# Crystals of space group Cm compared by minimum direct gap and formation energy

We calculated the minimum direct gap and formation energy of 15 crystals of space group Cm with PBE+D3(BJ) in VASP 6.6.1, and the table summarizes the results. The mean atomic mass in the table is not a result of the calculations. It follows directly from the formula.

```
crystal       mean atomic mass (u)  minimum direct gap (eV)  formation energy (eV/atom)
In3SbSe4S2                    84.6                     0.66                      -0.482
NbReWS6                       72.8                     1.02                      -0.978
W4TeSe7                      118.0                     1.11                      -0.485
W4Se7S                       110.0                     1.20                      -0.601
Ta2NiP3F3                     63.4                     0.31                      -1.103
MgSnO2                        43.8                     2.39                      -1.907
Mo3Se5S                       79.4                     1.35                      -0.732
Bi2Sb4Te7Se2                 130.4                     0.15                      -0.183
Mo2Se3S                       76.8                     1.27                      -0.758
Ta2PtP3F3                     78.5                     0.64                      -1.162
PtSn3Se2S6                    75.1                     0.69                      -0.470
Hf4Se7S                      108.2                     0.36                      -1.381
BiSbTe2S                     123.6                     0.26                      -0.225
NbBr2Cl2                      64.7                     0.91                      -1.255
CdH2O2                        29.3                     1.78                      -1.086
```

The mean atomic mass and the formation energy tend to go together in this table: a higher mean atomic mass usually comes with a higher formation energy. Compare Hf4Se7S with NbReWS6. Although Hf4Se7S has the higher mean atomic mass (108.2 u versus 72.8 u), its formation energy of -1.381 eV/atom is lower than the -0.978 eV/atom of NbReWS6. If we separate out the 3 crystals that contain antimony, their mean formation energy comes to -0.297 eV/atom, against -0.993 eV/atom for the rest. W4Se7S and Hf4Se7S have nearly the same mean atomic mass (110.0 u and 108.2 u) but clearly different formation energies: -0.601 eV/atom and -1.381 eV/atom. Of all the crystals listed, Bi2Sb4Te7Se2 has the highest formation energy, at -0.183 eV/atom. The lowest value belongs to MgSnO2, at -1.907 eV/atom.